Density and mean nearest-neighbour distance for a set of crystals of space group Imma

This table records the density and mean nearest-neighbour distance calculated for 15 crystals of space group Imma. UPET 0.3.1 was used with PET-MAD-S 1.6 throughout. The mean atomic mass was taken from the formula and was not calculated.

```json
[
  {"crystal": "InTl", "density (g/cm³)": 9.4, "mean nearest-neighbour distance (Å)": 3.3917, "mean atomic mass (u)": 159.60},
  {"crystal": "Pb2C", "density (g/cm³)": 9.5, "mean nearest-neighbour distance (Å)": 2.2913, "mean atomic mass (u)": 142.14},
  {"crystal": "ZnInPt", "density (g/cm³)": 12.2, "mean nearest-neighbour distance (Å)": 2.7159, "mean atomic mass (u)": 125.09},
  {"crystal": "ZrVW", "density (g/cm³)": 10.2, "mean nearest-neighbour distance (Å)": 2.7986, "mean atomic mass (u)": 108.67},
  {"crystal": "ZnCuAu", "density (g/cm³)": 11.6, "mean nearest-neighbour distance (Å)": 2.5890, "mean atomic mass (u)": 108.63},
  {"crystal": "MgCuHg", "density (g/cm³)": 9.0, "mean nearest-neighbour distance (Å)": 2.7010, "mean atomic mass (u)": 96.15},
  {"crystal": "LaAlRu", "density (g/cm³)": 7.3, "mean nearest-neighbour distance (Å)": 2.7131, "mean atomic mass (u)": 88.99},
  {"crystal": "Sn2C", "density (g/cm³)": 6.6, "mean nearest-neighbour distance (Å)": 2.0826, "mean atomic mass (u)": 83.14},
  {"crystal": "TiMo", "density (g/cm³)": 7.3, "mean nearest-neighbour distance (Å)": 2.6786, "mean atomic mass (u)": 71.91},
  {"crystal": "HfSnS4", "density (g/cm³)": 5.0, "mean nearest-neighbour distance (Å)": 2.5593, "mean atomic mass (u)": 70.91},
  {"crystal": "ZrSnS4", "density (g/cm³)": 3.9, "mean nearest-neighbour distance (Å)": 2.5718, "mean atomic mass (u)": 56.36},
  {"crystal": "CsPd2F5", "density (g/cm³)": 5.3, "mean nearest-neighbour distance (Å)": 2.1757, "mean atomic mass (u)": 55.09},
  {"crystal": "TiSnS4", "density (g/cm³)": 3.7, "mean nearest-neighbour distance (Å)": 2.4703, "mean atomic mass (u)": 49.14},
  {"crystal": "MgSnO2", "density (g/cm³)": 4.1, "mean nearest-neighbour distance (Å)": 2.0422, "mean atomic mass (u)": 43.75},
  {"crystal": "ScAlGaInN4", "density (g/cm³)": 6.3, "mean nearest-neighbour distance (Å)": 2.1270, "mean atomic mass (u)": 39.06}
]
```

The density tended to follow the mean atomic mass. Crystals whose mean atomic mass was higher generally showed a higher density. One counterexample was ZrSnS4, whose mean atomic mass of 56.36 u was higher than that of ScAlGaInN4, at 39.06 u. Its density, 3.9 g/cm³, was nevertheless lower than the 6.3 g/cm³ found for ScAlGaInN4. For ZrSnS4 the volume per atom was 23.961 Å³, and for ScAlGaInN4 it was 10.324 Å³. This difference made ZrSnS4 the less dense of the two, even though its atoms were heavier.